### Density of states near the Fermi level, volume per atom and maximum atomic spin moment for a set of crystals that contain nickel

vdW-DF-cx calculations in SIESTA 5.4.2 give the density of states near the Fermi level, volume per atom and maximum atomic spin moment of the 10 crystals that contain nickel listed here.

```
crystal    structure  DOS within 0.2 eV of the Fermi level (states/eV per atom)  volume per atom (Å³)  max. spin moment of an atom (μB)
FeNiPdPt        Pmmm                                                       0.86                13.191                             3.107
Fe2NiPt         Pmmm                                                       0.63                12.305                             2.745
MnNi       CsCl type                                                       0.77                11.976                             3.399
CoNi          P4/mmm                                                       1.12                10.482                             1.608
FeNiP2S6          C2                                                       0.52                18.370                             3.094
Mn2CoNi         P2/m                                                       1.62                10.802                             1.518
FeNi3     Cu3Au type                                                       0.75                10.714                             2.773
MnNiPdPt        Pmmm                                                       0.94                13.389                             3.476
Co2NiPt         Pmmm                                                       1.15                11.847                             1.728
Mn2NiPt         Pmmm                                                       0.59                13.307                             3.726
```

Crystals with a larger volume per atom mostly have a larger maximum atomic spin moment as well. Exceptions exist. For FeNiP2S6, the volume per atom is 18.370 Å³ and the maximum atomic spin moment 3.094 μB, for MnNi they are 11.976 Å³ and 3.399 μB, so the volume per atom of FeNiP2S6 is larger while its maximum atomic spin moment is smaller.